### A table of volume per atom and band gap for crystals that contain magnesium

This table lists the volume per atom and band gap of 16 crystals that contain magnesium. The values were calculated with rVV10 in VASP.

```
crystal      structure  volume per atom (Å³)  band gap (eV)
Mg3Sb2As2P2      P-42m                  27.8          0.000
Mg3Sb2As2P2       Cmm2                  27.8          0.000
Mg2Al2Se5        P-3m1                  24.1          0.900
LuMg6Sc          P-6m2                  23.3          0.000
MgSnS2          P4/mmm                  22.2          0.000
MgAg         CsCl type                  18.6          0.000
MgSn3O4           Amm2                  18.4          0.971
MgO             P4/mmm                  15.7          1.540
MgGe3O4           Amm2                  15.2          1.291
MgCd3Cu2O6        P4mm                  14.1          0.000
MgC2            rutile                  12.9          2.624
MgSnO3          I4/mcm                  12.4          1.247
MgBeC4            Cmmm                  11.6          2.102
Mg3BN3          P4/mmm                  10.9          0.235
MgBe3C8           Immm                  10.7          1.996
MgH2O2           P-3m1                   8.1          4.198
```

The volume per atom and the band gap seem to move in opposite directions. There may be exceptions to this. The trend does not hold for MgO and Mg3BN3. MgO has a volume per atom of 15.7 Å³, while Mg3BN3 has 10.9 Å³. However, MgO has a band gap of 1.540 eV, which is larger than the 0.235 eV of Mg3BN3. The 3 crystals that contain carbon have a mean volume per atom of 11.7 Å³. The other crystals have a mean volume per atom of 18.4 Å³. A similar volume per atom does not mean a similar band gap. Mg3BN3 and MgBe3C8 show this with a volume per atom of 10.9 Å³ and 10.7 Å³, but a band gap of 0.235 eV and 1.996 eV.